Calculations with optB88-vdW in SIESTA 5.4.2 give the band gaps of the 12 crystals of two elements listed below. The geometries are those obtained by relaxing each crystal with r2SCAN+D3(BJ). Unlike the other columns, the mean atomic mass comes from the chemical formula, not from the calculations.

\begin{tabular}{lrr}
\hline
crystal & mean atomic mass (u) & band gap (eV) \\
\hline
Hf3Te2 (I4/mmm) & 158 & 0.0 \\
Se3Cl2 (P2\_1/c) & 62 & 1.5 \\
MoSe2 (R3m) & 85 & 0.9 \\
VSe2 (R3m) & 70 & 0.0 \\
S3Cl2 (P2\_1/c) & 33 & 1.7 \\
RuO4 (C2/c) & 33 & 2.3 \\
WS2 (P6\_3/mmc) & 83 & 1.0 \\
AlSe (C2/m) & 53 & 1.4 \\
In3Te4 (C2/m) & 122 & 0.0 \\
In3Se4 (C2/m) & 94 & 0.0 \\
MoSe2 (P6\_3/mmc) & 85 & 0.9 \\
Bi2Se3 (Pnma) & 131 & 1.1 \\
\hline
\end{tabular}

Crystals with a larger band gap mostly have a lower mean atomic mass. The tendency does not hold for Bi2Se3 and VSe2. The band gap of Bi2Se3 is larger (1.1 eV against 0.0 eV), but its mean atomic mass is higher (131 u against 70 u).